## Results for crystals of three elements: density, volume per atom and formation energy

I calculated the density, volume per atom and formation energy of 12 crystals of three elements with PBEsol, using GPAW 26.7.0, and the values are collected below. Only the mean atomic mass is not a calculated quantity here, since it follows from the formula.

```
crystal           density (g/cm³)  volume per atom (Å³)  formation energy (eV/atom)  mean atomic mass (u)
Zr2CS (P6_3/mmc)            6.281                 14.97                     −1.5153                 56.63
TiTaC (P3m1)               10.129                 13.16                     −0.6354                 80.28
HfMo2Si6 (C222)             7.051                 14.10                     −0.5498                 59.88
IrRu3Ge4 (R3)              11.432                 14.27                     −0.2944                 98.24
CdSnO3 (R3c)                7.500                 12.36                     −1.4875                 55.82
GeSn3Te4 (R3m)              6.503                 29.98                     −0.2199                117.39
Ca3GeAs (Pm-3m)             2.765                 32.17                     −0.5008                 53.56
WMo2N3 (P-3m1)             11.772                  9.82                     −0.5468                 69.63
NiPtGe2 (Pmc2_1)           11.310                 14.65                     −0.4502                 99.76
NiCu3Ag2 (C2/m)             9.859                 13.05                      0.1383                 77.51
CsSnBr3 (Pnma)              4.564                 35.75                     −1.3613                 98.27
Ge3SnS4 (Pmmm)              4.788                 20.15                     −0.3181                 58.10
```

The density ranges from 2.765 g/cm³ for Ca3GeAs to 11.772 g/cm³ for WMo2N3. In general, where the density is higher, the volume per atom tends to be smaller. Compared with CdSnO3, IrRu3Ge4 has a higher density (11.432 g/cm³ against 7.500 g/cm³) and still a volume per atom that is larger (14.27 Å³ against 12.36 Å³). Although each atom of IrRu3Ge4 takes up more room than in CdSnO3, IrRu3Ge4 has the higher density. This is because its mean atomic mass is larger (98.24 u against 55.82 u). I find a further exception in HfMo2Si6 and NiPtGe2. For HfMo2Si6 I get a density of 7.051 g/cm³ and a volume per atom of 14.10 Å³, whereas NiPtGe2, with the higher density of 11.310 g/cm³, has a volume per atom of 14.65 Å³, which is larger. I find NiPtGe2 denser than HfMo2Si6, although its volume per atom is larger. The explanation is the mean atomic mass, which is 99.76 u for NiPtGe2 and 59.88 u for HfMo2Si6. The 4 crystals that contain tin have a mean density of 5.839 g/cm³, the others one of 8.825 g/cm³.